**Computed values for crystals with the bcc structure: density of states near the Fermi level and volume per atom**

For 6 crystals with the bcc structure, the density of states near the Fermi level and volume per atom were calculated with AM05, using Quantum ESPRESSO, and are collected in the table below.

| crystal | DOS within 0.2 eV of the Fermi level (states/eV per atom) | volume per atom (Å³) |
|---|---|---|
| Cs | 1.29 | 117.6 |
| Li | 0.48 | 20.6 |
| Nb | 1.46 | 17.5 |
| Mo | 0.60 | 15.3 |
| Ru | 1.90 | 13.7 |
| Ni | 1.75 | 10.4 |

As a tendency, a larger volume per atom goes with a lower density of states near the Fermi level. A few crystals may depart from it. Compare Cs with Li: the volume per atom is larger for Cs (117.6 Å³) than for Li (20.6 Å³), while the density of states near the Fermi level of Cs (1.29 states/eV per atom) is higher than that of Li (0.48 states/eV per atom). This is an exception to the tendency. With 117.6 Å³, the volume per atom of Cs is the largest in the table. The volume per atom of Ni, 10.4 Å³, is the smallest.